I ran PBE calculations in GPAW 26.7.0 for 8 crystals of space group Pm-3m, and the table gives the mean nearest-neighbour distance and density that came out of them. The column for mean atomic mass needs no calculation. It follows from the formula of each crystal.

```
crystal  mean nearest-neighbour distance (Å)  mean atomic mass (u)  density (g/cm³)
Ca3TlN                                 2.681                    68             4.63
Ca3GeO                                 2.569                    42             3.25
Ca3PbO                                 2.641                    69             4.92
Mg3ZnS4                                2.598                    33             3.16
Nb3MoN4                                2.196                    54             8.45
Ca3SnO                                 2.626                    51             3.71
Hf3MoC4                                2.289                    85            11.76
ZrHf3C4                                2.335                    84            11.01
```

- A higher density usually goes with a higher mean atomic mass here.
- Nb3MoN4 and Ca3TlN go against this: with 8.45 g/cm³ against 4.63 g/cm³, Nb3MoN4 has the higher density, while its mean atomic mass (54 u) is lower than that of Ca3TlN (68 u).
- Although the atoms of Ca3TlN are heavier than those of Nb3MoN4, Ca3TlN is less dense. This follows from its larger volume per atom: 24.289 Å³, compared with 10.584 Å³.